Minimum optical phonon frequency, density of states near the Fermi level and maximum zone-centre phonon frequency without LO shift in crystals of two elements, computed values

Below are minimum optical phonon frequency, density of states near the Fermi level and maximum zone-centre phonon frequency without LO shift for 10 crystals of two elements. All numbers come from PBE+D3(BJ) calculations run in GPAW 26.7.0.

\begin{tabular}{lrrrr}
\hline
crystal & structure & min. optical phonon at Γ (cm⁻¹) & DOS within 0.2 eV of the Fermi level (states/eV per atom) & max. phonon at Γ, no LO shift (cm⁻¹) \\
\hline
Ca2P & R-3m & 159 & 0.679 & 259.55 \\
VTe2 & CdI2 type & 109 & 0.667 & 291.52 \\
WP2 & I4/mmm & 179 & 0.550 & 353.71 \\
CuBi2 & I4/mmm & 25 & 0.530 & 107.57 \\
FeS & P4/nmm & 255 & 0.522 & 418.58 \\
NaPb3 & Cu3Au type & 52 & 0.503 & 147.49 \\
Li3In & Fm-3m & 222 & 0.382 & 379.79 \\
PtP2 & P-3m1 & 195 & 0.347 & 324.97 \\
LiAl & Fd-3m & 290 & 0.164 & 387.51 \\
WSi2 & I4/mmm & 270 & 0.085 & 455.08 \\
\hline
\end{tabular}

A higher density of states near the Fermi level tends to come with a lower minimum optical phonon frequency in this set. Ca2P and CuBi2 go against this: Ca2P has the higher density of states near the Fermi level (0.679 states/eV per atom against 0.530 states/eV per atom), yet its minimum optical phonon frequency is higher, 159 cm⁻¹ against 25 cm⁻¹. At 0.679 states/eV per atom, the density of states near the Fermi level of Ca2P is the highest in the set, while WSi2 sits at the bottom with 0.085 states/eV per atom. CuBi2 and FeS have nearly the same density of states near the Fermi level (0.530 states/eV per atom and 0.522 states/eV per atom) but clearly different minimum optical phonon frequencies: 25 cm⁻¹ and 255 cm⁻¹.